This page collects calculated net spin moment per atom and density of states near the Fermi level for 15 crystals of space group P3m1. The calculations were carried out in VASP at the r2SCAN level. The calculations were done on structures that had previously been relaxed with PBE+D3(BJ). These results do not indicate which of the crystals can be made. Some of them have so far existed only on paper.

```json
[
  {"crystal": "NbReSe3S", "net moment per atom (μB)": 0.01, "DOS within 0.2 eV of the Fermi level (states/eV per atom)": 0.52},
  {"crystal": "NbReSe2S2", "net moment per atom (μB)": 0.09, "DOS within 0.2 eV of the Fermi level (states/eV per atom)": 0.59},
  {"crystal": "Ti2VSe2S4", "net moment per atom (μB)": 0.11, "DOS within 0.2 eV of the Fermi level (states/eV per atom)": 0.27},
  {"crystal": "HfTaVS6", "net moment per atom (μB)": 0.12, "DOS within 0.2 eV of the Fermi level (states/eV per atom)": 0.32},
  {"crystal": "Re2TeSe3", "net moment per atom (μB)": 0.13, "DOS within 0.2 eV of the Fermi level (states/eV per atom)": 0.63},
  {"crystal": "HfVPtSe6", "net moment per atom (μB)": 0.14, "DOS within 0.2 eV of the Fermi level (states/eV per atom)": 0.29},
  {"crystal": "ReWSeS3", "net moment per atom (μB)": 0.14, "DOS within 0.2 eV of the Fermi level (states/eV per atom)": 0.35},
  {"crystal": "VWTeS3", "net moment per atom (μB)": 0.15, "DOS within 0.2 eV of the Fermi level (states/eV per atom)": 0.27},
  {"crystal": "ReWTeSe3", "net moment per atom (μB)": 0.15, "DOS within 0.2 eV of the Fermi level (states/eV per atom)": 0.34},
  {"crystal": "ZrVSe2S2", "net moment per atom (μB)": 0.17, "DOS within 0.2 eV of the Fermi level (states/eV per atom)": 0.31},
  {"crystal": "VSbS4", "net moment per atom (μB)": 0.18, "DOS within 0.2 eV of the Fermi level (states/eV per atom)": 0.53},
  {"crystal": "TaReTeSe3", "net moment per atom (μB)": 0.21, "DOS within 0.2 eV of the Fermi level (states/eV per atom)": 0.46},
  {"crystal": "ZrV2Se5S", "net moment per atom (μB)": 0.24, "DOS within 0.2 eV of the Fermi level (states/eV per atom)": 0.40},
  {"crystal": "VReTeS3", "net moment per atom (μB)": 0.24, "DOS within 0.2 eV of the Fermi level (states/eV per atom)": 0.45},
  {"crystal": "VReTeSe3", "net moment per atom (μB)": 0.27, "DOS within 0.2 eV of the Fermi level (states/eV per atom)": 0.47}
]
```

When the density of states near the Fermi level and the net spin moment per atom are compared across the table, no consistent relation is found. Although the density of states near the Fermi level is nearly the same for NbReSe3S (0.52 states/eV per atom) and VSbS4 (0.53 states/eV per atom), their net spin moment per atom is not: 0.01 μB for NbReSe3S, 0.18 μB for VSbS4.

Of all crystals in the table, NbReSe3S has the smallest net spin moment per atom (0.01 μB) and VReTeSe3 the largest (0.27 μB). A mean net spin moment per atom of 0.18 μB is found for the 9 crystals that contain vanadium, compared with 0.12 μB for the rest.